Crystals that contain sulfur: band gaps

None of the numbers in this table were measured. They are the band gaps of 15 crystals that contain sulfur, computed with B1WC in VASP 6.6.1. These calculations start from structures that had already been relaxed, using HSE06 rather than the method applied here. Unlike the other columns, the mean atomic mass requires no calculation of the crystal. The formula alone fixes it.

| crystal | structure | band gap (eV) | mean atomic mass (u) |
|---|---|---|---|
| LiGaS2 | I-42d | 4.102 | 35.20 |
| AlCuS2 | R-3m | 2.559 | 38.66 |
| ScCuS2 | R-3m | 2.339 | 43.16 |
| GaCuS2 | R-3m | 1.595 | 49.35 |
| AlAgS2 | P3m1 | 2.798 | 49.74 |
| Mg5HgSe2S4 | P3m1 | 2.220 | 50.69 |
| MgCd2S3 | Immm | 1.595 | 57.55 |
| SnS2 | Fd-3m | 2.198 | 60.94 |
| AlCdAsS | R3m | 2.079 | 61.59 |
| Al3GaCd4As4S4 | R3m | 1.903 | 64.26 |
| AlGaCd2As2S2 | Pm | 1.724 | 66.94 |
| AlGa3Cd4As4S4 | R3m | 1.548 | 69.61 |
| GaCdAsS | R3m | 1.353 | 72.28 |
| GaAuS2 | I-42d | 0.926 | 82.70 |
| MgPb2S3 | Immm | 1.248 | 89.15 |

Of all the crystals in the table, LiGaS2 has the largest band gap, at 4.102 eV, and GaAuS2 has the smallest, at 0.926 eV. Crystals with a larger band gap tend to have a lower mean atomic mass. One exception is SnS2. Its band gap of 2.198 eV is larger than the 1.595 eV of GaCuS2, but its mean atomic mass, at 60.94 u, is higher than that of GaCuS2, at 49.35 u.